A comparison of effective hole mass and band gap across crystals of space group R3

Calculations with PW91 in GPAW provide the effective hole mass and band gap of the 9 crystals of space group R3 shown in the table below. Relaxation of the crystal structures was carried out in advance with PBEsol.

| crystal | hole mass (mₑ) | band gap (eV) |
|---|---|---|
| Li2TaPO6 | 2.27 | 3.54 |
| Li4TaNbVBiO12 | 1.95 | 1.52 |
| Sc2AlGaO6 | 1.63 | 4.46 |
| NaLiTaNbO6 | 2.79 | 3.20 |
| Li2NbVO6 | 1.94 | 2.90 |
| Li2NbBiO6 | 2.12 | 1.60 |
| TaNbAg2O6 | 1.67 | 1.66 |
| NaLiTa2O6 | 2.38 | 3.36 |
| AlGaIn2O6 | 1.93 | 2.18 |

The band gap and the effective hole mass show no discernible correlation here. Of the crystals in the table, 5 contain niobium. Their mean band gap is 2.18 eV, while that of the remaining crystals is 3.38 eV. Sc2AlGaO6 stands at the upper end of the range, with a band gap of 4.46 eV, and Li4TaNbVBiO12 at the lower end, with 1.52 eV.